# Data set of density of states near the Fermi level and maximum atomic spin moment for crystals that contain iron

Here you will find calculated values of the density of states near the Fermi level and maximum atomic spin moment for 8 crystals that contain iron. The calculations were done with r2SCAN+rVV10 in VASP 6.6.1. The crystal structures had been relaxed with r2SCAN before these calculations were made. The mean atomic mass in the table is not a result of the calculations. It follows directly from the chemical formula.

```
crystal    structure  mean atomic mass (u)  DOS within 0.2 eV of the Fermi level (states/eV per atom)  max. spin moment of an atom (μB)
FeNi2Pd          R3m                  69.9                                                       0.96                             3.045
AlFe6Si         R-3m                  48.8                                                       0.85                             2.578
FeCo3Ni          R3m                  58.3                                                       0.79                             2.827
FeCo2Pd       I4/mmm                  70.0                                                       0.73                             3.041
FeNiPdPt        P2/m                 104.0                                                       0.70                             3.300
FePdTe2        P-3m1                 104.4                                                       0.61                             3.071
Ba2TaFeO6     P4/mmm                  60.7                                                       0.15                             3.978
LiFeO2      I4_1/amd                  23.7                                                       0.09                             4.141
```

LiFeO2 has the largest maximum atomic spin moment in this set, 4.141 μB, while AlFe6Si has the smallest, 2.578 μB. There is a tendency, with some exceptions, for the density of states near the Fermi level to be lower in crystals where the maximum atomic spin moment is larger.

FeNi2Pd and FeCo3Ni go against this tendency. The maximum atomic spin moment of FeNi2Pd (3.045 μB) is larger than that of FeCo3Ni (2.827 μB), yet its density of states near the Fermi level (0.96 states/eV per atom) is higher than the density of states near the Fermi level of FeCo3Ni (0.79 states/eV per atom). FeNi2Pd and FePdTe2 are a useful pair to compare. Their maximum atomic spin moment is nearly equal, 3.045 μB and 3.071 μB, while the density of states near the Fermi level differs clearly, 0.96 states/eV per atom and 0.61 states/eV per atom.